Crystals that contain indium, minimum direct gap and volume per atom

Below are minimum direct gap and volume per atom of 18 crystals that contain indium, calculated with PBE using GPAW 26.7.0. Mean atomic masses are from the formulas, not from the runs.

```
crystal       structure  minimum direct gap (eV)  mean atomic mass (u)  volume per atom (Å³)
In2BrCl          P4/mmm                    1.083                  86.2                  30.0
In2CdSe4          I-42m                    0.763                  94.0                  29.9
Ca2InAgO4        P4/mmm                    1.755                  45.9                  17.4
AlIn2AsP2         I-4m2                    0.736                  65.6                  25.3
In3BP4            P-43m                    0.864                  59.9                  21.9
YScInN3            Imm2                    1.554                  48.5                  13.1
Al3InSb4           Pmm2                    0.717                  85.4                  31.4
InTl2AgCl6        P-3m1                    2.778                  84.4                  31.4
Ga3InP4           P-43m                    1.018                  56.0                  22.5
GaInBP3            P3m1                    0.160                  48.0                  19.6
ScIn7N8            C2/m                    0.316                  60.0                  12.8
GaInCu2S4           I-4                    0.275                  55.0                  20.6
Sr2TaInO6         Fm-3m                    4.071                  56.7                  14.0
InOF               R-3m                    1.721                  49.9                  12.2
Al2InSb3           Imm2                    0.638                  89.0                  31.9
In2CdS4          spinel                    1.165                  67.2                  23.8
Al2In2SbAs2P         Pm                    0.327                  73.3                  27.1
NaInGeS4           P6_3                    1.193                  48.4                  30.5
```

A larger volume per atom usually goes with a higher mean atomic mass. An exception: NaInGeS4 has a larger volume per atom than ScIn7N8 (30.5 Å³, 12.8 Å³), and still its mean atomic mass is lower (48.4 u, 60.0 u).

The 3 crystals that contain oxygen have a mean volume per atom of 14.5 Å³, the others 24.8 Å³. Al2InSb3 tops the table in volume per atom with 31.9 Å³, while InOF sits at the bottom with 12.2 Å³. In2BrCl and NaInGeS4 have nearly the same volume per atom (30.0 Å³, 30.5 Å³) but clearly different mean atomic mass: 86.2 u vs 48.4 u. Expect slightly too large volumes from PBE, and correspondingly slightly low densities.